For 12 crystals of the CsCl type, the density, mean nearest-neighbour distance and density of states near the Fermi level given below were obtained from optB88-vdW calculations performed in CP2K 2026.2.

| crystal | density (g/cm³) | mean nearest-neighbour distance (Å) | DOS within 0.2 eV of the Fermi level (states/eV per atom) |
|---|---|---|---|
| YMg | 3.4 | 3.297 | 1.28 |
| CaCd | 4.6 | 3.303 | 0.68 |
| LiIn | 5.1 | 2.959 | 0.32 |
| NaPb | 6.6 | 3.350 | 0.46 |
| MgPd | 6.7 | 2.767 | 0.42 |
| CaHg | 7.4 | 3.268 | 0.62 |
| TiMo | 7.6 | 2.734 | 1.75 |
| YRh | 7.9 | 2.967 | 0.54 |
| ZnNi | 8.5 | 2.507 | 0.60 |
| NbMo | 9.2 | 2.803 | 0.61 |
| VRu | 9.3 | 2.600 | 1.67 |
| ScAu | 10.3 | 2.935 | 0.76 |

A larger mean nearest-neighbour distance generally goes with a lower density in this set. The tendency does not hold for YRh relative to MgPd: with 2.967 Å against 2.767 Å, YRh has the larger mean nearest-neighbour distance, but its density of 7.9 g/cm³ is higher than that of MgPd, 6.7 g/cm³. Another exception is found in ScAu relative to TiMo: the mean nearest-neighbour distance is larger for ScAu (2.935 Å versus 2.734 Å), whereas the density is higher for ScAu (10.3 g/cm³ versus 7.6 g/cm³). The mean nearest-neighbour distance ranges from 2.507 Å for ZnNi to 3.350 Å for NaPb.